### Table of formation energy and mean nearest-neighbour distance for crystals that contain nickel

We calculated the formation energy and mean nearest-neighbour distance of 10 crystals that contain nickel with SevenNet-l3i5. The runs were done in SevenNet 0.13.0. The table shows the results. The column for mean atomic mass follows directly from each formula.

```
crystal	formation energy (eV/atom)	mean nearest-neighbour distance (Å)	mean atomic mass (u)
Ni2Pd2Si3Ge (Pm)	-0.46	2.36	60.89
Co2NiSn2S2 (C2/m)	-0.38	2.32	68.30
MgNi4Si (P-6m2)	-0.31	2.35	47.86
CoNiGe4 (R-3m)	-0.20	2.43	68.02
Ta2Al8NiCu (P4/mmm)	-0.14	2.60	58.33
Fe2Ni (Cmmm)	-0.05	2.43	56.79
CoNi2Pt12 (I4/m)	-0.05	2.73	167.82
NiCu (NiAs type)	0.02	2.50	61.12
NiCu2Sn (Heusler)	0.02	2.62	76.12
Mn2FeNi (P2/m)	0.05	2.44	56.10
```

Crystals with a larger mean nearest-neighbour distance mostly have a higher formation energy. One exception is CoNi2Pt12. It has a larger mean nearest-neighbour distance than Mn2FeNi (2.73 Å against 2.44 Å), but a lower formation energy (−0.05 eV/atom against 0.05 eV/atom). The mean nearest-neighbour distance of CoNiGe4 is 2.43 Å, that of Mn2FeNi is 2.44 Å. These are almost equal. The formation energy, however, is −0.20 eV/atom for CoNiGe4 and 0.05 eV/atom for Mn2FeNi. The largest value of the formation energy is 0.05 eV/atom, for Mn2FeNi. The smallest is −0.46 eV/atom, for Ni2Pd2Si3Ge.